Computed maximum gap near the Fermi level, substitution energy and distance to the site's neighbours for point defects in crystals that contain oxygen

Below are 8 point defects in crystals that contain oxygen, each with its maximum gap near the Fermi level, substitution energy and distance to the site's neighbours as calculated with HSE06 in the unnamed code.

| crystal | crystal structure | defect | max. gap near the Fermi level (eV) | substitution energy (eV) | mean distance to neighbours (Å) |
|---|---|---|---|---|---|
| LaVO4 | P2_1/c | P-doped, cell of 24 atoms | 2.145 | 6.048 | 1.71 |
| NbBr2O | – | V-doped, sheet, cell of 32 atoms | 1.982 | 0.754 | 1.85 |
| YTaO4 | C2/c | Mo-doped, cell of 24 atoms | 2.233 | 3.881 | 1.86 |
| BaLa2PdO5 | P4/mbm | In-doped, cell of 36 atoms | 1.813 | 1.350 | 2.04 |
| Nb2O5 | C2/c | Zr-doped, cell of 28 atoms | 2.276 | 0.643 | 2.10 |
| Sr3V2O8 | R-3m | P-doped, cell of 52 atoms | 1.770 | 6.202 | 2.23 |
| Bi2S3O12 | C2/c | Sb-doped, cell of 34 atoms | 5.649 | 0.701 | 2.60 |
| Ca2SnO4 | Pbam | As-doped, cell of 28 atoms | 1.197 | 6.410 | 2.66 |

In general, the substitution energy falls as the maximum gap near the Fermi level rises, although not in every case. P-doped LaVO4 departs from this tendency: its maximum gap near the Fermi level is larger than that of In-doped BaLa2PdO5 (2.145 eV against 1.813 eV), yet its substitution energy is higher (6.048 eV against 1.350 eV). The defect energies refer to neutral defects, with atoms exchanged with the pure elements.